## Calculated values of Young's modulus and density for crystals that contain sulfur

The Young's modulus and density shown in the table for 8 crystals that contain sulfur are not measured but computed, using PET-OMat-S as implemented in UPET. Mean atomic mass is included for comparison, but it comes from the formula and not from the calculations.

```
crystal       structure  mean atomic mass (u)  Young's modulus (GPa)  density (g/cm³)
Li6Sb2SeS5           P1                  37.5                  41.24             2.93
ScS           NiAs type                  38.5                 122.60             3.51
TiNbS4           P2_1/c                  44.8                 116.58             3.79
KLaSn2S6         P4/mmm                  60.8                  53.73             3.96
Zn3SeS2           I-4m2                  56.5                  80.71             4.41
Zn6Cd2TeSeS6         Pm                  63.5                  64.67             4.54
Zn4CdSe3S2        I-4m2                  67.5                  67.34             4.81
Pb10TeSeS8          P-1                 126.8                  63.25             7.48
```

Knowing the mean atomic mass of a crystal in this table tells us little about its Young's modulus, since the two are not related in any evident way. Averaged over the 5 crystals that contain selenium, the Young's modulus comes to 63.44 GPa. The remaining crystals give a mean of 97.64 GPa.